**Crystals of space group Fm-3m that contain tin: band gaps**

For 14 crystals of space group Fm-3m that contain tin, we calculated the band gaps. The calculations used WC and were carried out in FLEUR MaX-R8.1. A separate method, PBE, was used to relax the structures first. No calculation was needed for the mean atomic mass. The chemical formula fixes it.

```
crystal    mean atomic mass (u)  band gap (eV)
LiLaSn2O6                  47.9           1.30
KLaSn2O6                   51.1           0.98
Sr2TiSnO6                  43.8           3.06
Sr6SnPbO2                  88.4           0.00
GaSn3                     106.5           0.00
Ba2ZrSnO6                  58.1           3.65
Ca6SnPbO2                  59.8           0.00
NaLaSn2O6                  49.5           1.20
Zn6SnPbO2                  75.0           0.00
Ba2SnPbO6                  69.7           0.00
Cs2SnI6                   127.3           0.20
Ba6SnPbO2                 118.2           0.00
SrCaSn2O6                  46.1           1.05
Ba2TiSnO6                  53.7           2.58
```

As a rule, the band gap is smaller where the mean atomic mass is higher. Compare Ba2ZrSnO6 with SrCaSn2O6. The mean atomic mass is 58.1 u for Ba2ZrSnO6 and 46.1 u for SrCaSn2O6. The band gap is 3.65 eV for Ba2ZrSnO6 and 1.05 eV for SrCaSn2O6. So Ba2ZrSnO6 has the higher mean atomic mass but the larger band gap. The 5 crystals that contain lead have a mean band gap of 0.00 eV. The others average 1.56 eV. A known trait of WC is that its band gaps are usually smaller than measured ones. Whether all of these crystals can be made is a question these calculations leave open. Some exist only on paper.